### Shear modulus, Debye temperature and volume per atom of crystals of the CsCl type

Using UPET with PET-OMat-S, shear modulus, Debye temperature and volume per atom were calculated for 8 crystals of the CsCl type. The table gives the results.

| crystal | shear modulus (GPa) | elastic Debye temperature (K) | volume per atom (Å³) |
|---|---|---|---|
| FeCo | 78.63 | 454 | 11.479 |
| AlNi | 73.48 | 511 | 12.016 |
| HfCo | 61.20 | 294 | 15.747 |
| VFe | 54.61 | 399 | 11.915 |
| CoSn | 17.12 | 182 | 15.699 |
| LaMg | 14.84 | 195 | 31.265 |
| CaTl | 10.34 | 133 | 29.781 |
| CaPd | 9.88 | 161 | 22.191 |

Between FeCo (11.479 Å³) and LaMg (31.265 Å³) lies the whole spread of volume per atom in this table. Sorting by shear modulus puts the crystals roughly, but not strictly, in order of falling volume per atom. LaMg and CaPd go against this: LaMg has the higher shear modulus (14.84 GPa against 9.88 GPa), yet its volume per atom is larger, 31.265 Å³ against 22.191 Å³.